## Crystals of four elements: Young's modulus, mean nearest-neighbour distance and elastic constant C12

This entry records Young's modulus, mean nearest-neighbour distance and elastic constant C12 for 11 crystals of four elements. None of the values are measured: each comes from a PET-OMat-S calculation in UPET.

| crystal | Young's modulus (GPa) | mean nearest-neighbour distance (Å) | C12 (GPa) |
|---|---|---|---|
| Rb2CdSnI6 (P4/m) | 17.0 | 3.2116 | 15.04 |
| Na6InAuS4 (R-3) | 18.3 | 2.6376 | 15.16 |
| Na2CaIN (P4/mmm) | 59.4 | 2.6289 | 15.37 |
| Ba2La2CuO6 (I4/mmm) | 107.0 | 2.2555 | 40.27 |
| LiFeAsO4 (I-4) | 43.0 | 1.8152 | 41.44 |
| Sr2FeTeO6 (Fm-3m) | 162.2 | 2.1420 | 80.19 |
| NaVSO2 (P4/mmm) | 184.7 | 2.1452 | 85.43 |
| TiCrSiC (R3m) | 88.0 | 2.1590 | 108.07 |
| Sc2FeBiO6 (R3) | 164.2 | 2.0777 | 132.37 |
| TiTa2AlCo8 (P3m1) | 214.1 | 2.4578 | 143.83 |
| HfTaNb2N4 (P4mm) | 287.2 | 2.2202 | 283.67 |

The elastic constant C12 is highest for HfTaNb2N4 (283.67 GPa) and lowest for Rb2CdSnI6 (15.04 GPa). On the whole, crystals with a higher elastic constant C12 also have a higher Young's modulus. The tendency is not without exceptions. TiCrSiC goes against this: its elastic constant C12 is higher than that of Sr2FeTeO6 (108.07 GPa against 80.19 GPa), yet its Young's modulus is lower (88.0 GPa against 162.2 GPa).